For 10 elemental crystals, the maximum atomic spin moment, Fermi velocity and volume per atom given here were obtained from calculations with PBEsol, performed in VASP 6.6.1.

```
crystal	max. spin moment of an atom (μB)	mean Fermi velocity (×10⁵ m/s)	volume per atom (Å³)
Gd (bcc)	7.036	3.2	30.81
Gd (fcc)	6.911	2.8	30.43
Er (fcc)	2.337	0.6	30.31
Dy (R-3m)	4.641	0.5	29.94
Nd (fcc)	3.226	1.4	27.14
Rh (bcc)	0.395	3.4	13.90
Co (Cmcm)	1.598	3.0	10.92
Ni (Cmcm)	0.638	2.2	10.91
Ni (P6/mmm)	0.630	1.6	10.58
Co (bcc)	1.699	3.2	10.53
```

Within this table, the maximum atomic spin moment and the Fermi velocity show no clear relation to each other. Of all the entries, Rh shows the highest Fermi velocity (3.4 ×10⁵ m/s), while Dy shows the lowest Fermi velocity (0.5 ×10⁵ m/s).